**Crystals of space group Cm: minimum optical phonon frequency and mean nearest-neighbour distance**

Values for minimum optical phonon frequency and mean nearest-neighbour distance of 10 crystals of space group Cm come from PET-OMat-S calculations run in UPET.

```json
[
  {"crystal": "GeSnC3", "min. optical phonon at Γ (cm⁻¹)": -225, "mean nearest-neighbour distance (Å)": 1.8231},
  {"crystal": "TaVMoO8", "min. optical phonon at Γ (cm⁻¹)": -206, "mean nearest-neighbour distance (Å)": 1.8044},
  {"crystal": "Y2Sc2GaN5", "min. optical phonon at Γ (cm⁻¹)": -173, "mean nearest-neighbour distance (Å)": 2.1881},
  {"crystal": "YSc4GaN6", "min. optical phonon at Γ (cm⁻¹)": -104, "mean nearest-neighbour distance (Å)": 2.2005},
  {"crystal": "Si5SnPbC5", "min. optical phonon at Γ (cm⁻¹)": -43, "mean nearest-neighbour distance (Å)": 2.0013},
  {"crystal": "Si6GeSn5", "min. optical phonon at Γ (cm⁻¹)": 28, "mean nearest-neighbour distance (Å)": 2.4770},
  {"crystal": "Si5Ge3", "min. optical phonon at Γ (cm⁻¹)": 78, "mean nearest-neighbour distance (Å)": 2.3918},
  {"crystal": "AlIn3N4", "min. optical phonon at Γ (cm⁻¹)": 90, "mean nearest-neighbour distance (Å)": 2.0397},
  {"crystal": "Ni8Si5Ge3", "min. optical phonon at Γ (cm⁻¹)": 95, "mean nearest-neighbour distance (Å)": 2.3124},
  {"crystal": "SiGeN2O", "min. optical phonon at Γ (cm⁻¹)": 212, "mean nearest-neighbour distance (Å)": 1.7204}
]
```

SiGeN2O tops the table in minimum optical phonon frequency with 212 cm⁻¹, while GeSnC3 sits at the bottom with −225 cm⁻¹. I see no consistent link between the mean nearest-neighbour distance and the minimum optical phonon frequency in these data. For the 5 entries that contain silicon, the minimum optical phonon frequency averages 74 cm⁻¹. The remaining ones average −124 cm⁻¹. A negative frequency in this table stands for an imaginary one, so the structure is not stable in this form.